Films that contain platinum compared by electron affinity, minimum direct gap and ionisation energy

None of the numbers in this table were measured. They are the electron affinity, minimum direct gap and ionisation energy of 10 films that contain platinum, computed with HSE06@PBE in GPAW. Before these calculations, each structure was relaxed with another method, PBEsol.

```
crystal,crystal structure,film,electron affinity (eV),minimum direct gap (eV),ionisation energy (eV)
Li2PtF6(001),P4_2/mnm,18.3 Å,3.9,4.6,8.53
Pt2GeCO2(010),Pc,10.8 Å,5.6,1.1,6.56
PtI2(001),P2_1/c,10.2 Å,5.2,1.3,6.31
PtS(101),P4_2/mmc,12.1 Å,4.8,1.7,6.14
K2PtH4(100),I4/mmm,8.5 Å,2.1,3.9,5.91
Mg2Pt3O8(0001),R-3m,4.8 Å,2.3,3.4,5.72
ZrPtGe(110),half-Heusler,10.8 Å,3.7,0.6,4.06
Rb4PdPtC4(010),C2/m,8.0 Å,1.7,1.6,3.35
K2PtC2(11-20),–,"10 Å, K at the surface",1.4,1.5,2.96
CsKPtC2(11-20),–,"10 Å, Cs at the surface",0.9,1.8,2.62
```

There is a general tendency in the table for a larger electron affinity to go along with a higher ionisation energy. Compare PtI2(001) and Li2PtF6(001): the electron affinity is larger for PtI2(001) (5.2 eV, against 3.9 eV), while the ionisation energy is lower (6.31 eV, against 8.53 eV).